**Computed electron affinity, ionisation energy and minimum direct gap for films with (001) faces**

Listed are 8 films with (001) faces with their electron affinity, ionisation energy and minimum direct gap, each calculated with rev-vdW-DF2 in CP2K 2026.2. The crystal structures had been relaxed beforehand with PBE.

```
crystal       crystal structure             film  electron affinity (eV)  ionisation energy (eV)  minimum direct gap (eV)
Na3AsS4(001)            P-42_1c           14.4 Å                   4.444                     6.1                     1.62
RuP4(001)                   P-1           11.7 Å                   4.946                     5.2                     0.30
LaNbO4(001)              I4_1/a            5.9 Å                   2.819                     7.0                     4.18
KSbSe2(001)                P2/c            6.3 Å                   3.968                     5.0                     1.04
BaAgO2(001)                Cmcm            8.7 Å                   3.518                     4.4                     0.88
ScN(001)              rock salt            4.5 Å                   3.136                     3.7                     0.52
MgTi2O5(001)               Cmcm            5.1 Å                   3.590                     6.3                     3.04
SiGe(001)                  Pnma  3.4 Å, H-capped                   3.514                     5.0                     1.45
```

The minimum direct gap ranges from 0.30 eV for RuP4(001) to 4.18 eV for LaNbO4(001). The ionisation energy and the minimum direct gap tend to increase together across the table. A counterexample is RuP4(001), whose ionisation energy of 5.2 eV is higher than the 4.4 eV of BaAgO2(001), while its minimum direct gap, 0.30 eV, is smaller than the 0.88 eV found for BaAgO2(001). For the 3 crystals that contain oxygen, the minimum direct gap averages 2.70 eV. The remaining crystals average 0.99 eV.